### Table of density, mean nearest-neighbour distance and net spin moment per atom for crystals of space group Amm2

The table lists density, mean nearest-neighbour distance and net spin moment per atom for 9 crystals of space group Amm2. All values were calculated with PBE in Quantum ESPRESSO.

| crystal | density (g/cm³) | mean nearest-neighbour distance (Å) | net moment per atom (μB) |
|---|---|---|---|
| Hf3VCN3 | 11.774 | 2.2123 | 0.119 |
| Ti2TaCo3Ge3 | 8.918 | 2.4654 | 0.170 |
| ZrHf2MoO8 | 8.457 | 2.0868 | 0.167 |
| SrCaIr2O6 | 8.344 | 2.1068 | 0.070 |
| Zr3VCN3 | 6.800 | 2.2184 | 0.095 |
| MgCd2CuO4 | 5.612 | 2.0423 | 0.126 |
| Fe4O3F5 | 4.441 | 1.9537 | 0.038 |
| Mn2SeSO8 | 3.648 | 1.6649 | 0.833 |
| MnFeS2O8 | 3.395 | 1.5878 | 0.750 |

Of these crystals, Hf3VCN3 has the highest density, at 11.774 g/cm³. MnFeS2O8 has the lowest density, at 3.395 g/cm³. Most pairs of crystals follow one pattern. The one with the higher density also has the larger mean nearest-neighbour distance. ZrHf2MoO8 and Zr3VCN3 go against this. The density of ZrHf2MoO8 is higher, 8.457 g/cm³ against 6.800 g/cm³. Yet its mean nearest-neighbour distance is smaller, 2.0868 Å against 2.2184 Å. The mean density is 5.649 g/cm³ for the 6 crystals that contain oxygen and 9.164 g/cm³ for the rest. With PBE, volumes usually come out slightly too large. The densities are therefore slightly too low. Not all of these crystals may be possible to make. The calculations do not show this. Some are known only on paper.